The 12 potassium-doped crystals in the table come with their distance to the site's neighbours and gap between filled and empty levels. These are PBEsol results from GPAW 26.7.0.

\begin{tabular}{lrrrr}
\hline
crystal & crystal structure & defect & mean distance to neighbours (Å) & gap between filled and empty levels (eV) \\
\hline
CsRbNaScF6 & F-43m & K-doped, cell of 40 atoms & 3.0043 & 7.11 \\
NaLi2H3 & P-3m1 & K-doped, cell of 54 atoms & 2.4488 & 3.71 \\
RbMgH3 & cubic perovskite & K-doped, cell of 40 atoms & 2.8435 & 2.16 \\
Rb2SnBr6 & Fm-3m & K-doped, cell of 36 atoms & 3.7356 & 1.11 \\
CsSi & I4\_1/acd & K-doped, cell of 32 atoms & 3.7548 & 1.10 \\
LiGa2AgTe4 & I-4 & K-doped, cell of 32 atoms & 3.1311 & 1.06 \\
Cs2P3 & Fmmm & K-doped, cell of 30 atoms & 3.4732 & 0.70 \\
SrB6 & Pm-3m & K-doped, cell of 56 atoms & 3.0751 & 0.00 \\
Ba3CdF8 & Pm & K-doped, cell of 24 atoms & 2.8346 & 0.00 \\
SrB4S7 & Pmn2\_1 & K-doped, cell of 48 atoms & 3.2708 & 0.00 \\
BaSrCa2Sn2 & Pmn2\_1 & K-doped, cell of 24 atoms & 3.3843 & 0.00 \\
BaZrO3 & cubic perovskite & K-doped, cell of 35 atoms & 3.0099 & 0.00 \\
\hline
\end{tabular}

The largest distance to the site's neighbours in the table belongs to K-doped CsSi, at 3.7548 Å. The smallest belongs to K-doped NaLi2H3, at 2.4488 Å. We see no clear pattern between distance to the site's neighbours and gap between filled and empty levels in this set. The distance to the site's neighbours of K-doped CsRbNaScF6 (3.0043 Å) is close to that of K-doped BaZrO3 (3.0099 Å). The gap between filled and empty levels, however, is 7.11 eV for K-doped CsRbNaScF6 and 0.00 eV for K-doped BaZrO3.